# Calculated maximum gap near the Fermi level and maximum atomic spin moment of point defects in crystals that contain oxygen

The table lists the maximum gap near the Fermi level and maximum atomic spin moment of 8 point defects in crystals that contain oxygen. The values were calculated with HSE06@PBE in GPAW. Structure relaxation was done earlier, with PBEsol.

| crystal | crystal structure | defect | max. gap near the Fermi level (eV) | max. spin moment of an atom (μB) |
|---|---|---|---|---|
| Si3GeO8 | P-4 | Si vacancy (site 1 of 2), cell of 23 atoms | 2.7 | 0.57 |
| Al4Bi2O9 | Pbam | Al vacancy (4-fold site), cell of 29 atoms | 1.8 | 0.40 |
| LiAlO2 | P4_12_12 | Al vacancy, cell of 31 atoms | 4.1 | 0.37 |
| LiTaO3 | Cmcm | Sn-doped, cell of 30 atoms | 3.2 | 0.36 |
| AlGaO3 | R32 | N-doped, cell of 40 atoms | 2.6 | 0.26 |
| LiBO2 | I-42d | 12.5% Zn | 7.4 | 0.12 |
| Al2O3 | C2/m | 5.56% F | 4.0 | 0.12 |
| CsBe2BO3F2 | R32 | F vacancy, cell of 35 atoms | 5.8 | 0.06 |

The table shows a tendency. The larger the maximum gap near the Fermi level, the smaller the maximum atomic spin moment, in most cases. Compare the Al vacancy in LiAlO2 and N-doped AlGaO3. The maximum gap near the Fermi level is 4.1 eV for the Al vacancy in LiAlO2 and 2.6 eV for N-doped AlGaO3. The maximum atomic spin moment is 0.37 μB for the Al vacancy in LiAlO2 and 0.26 μB for N-doped AlGaO3. So the Al vacancy in LiAlO2 has the larger maximum gap near the Fermi level but the larger maximum atomic spin moment.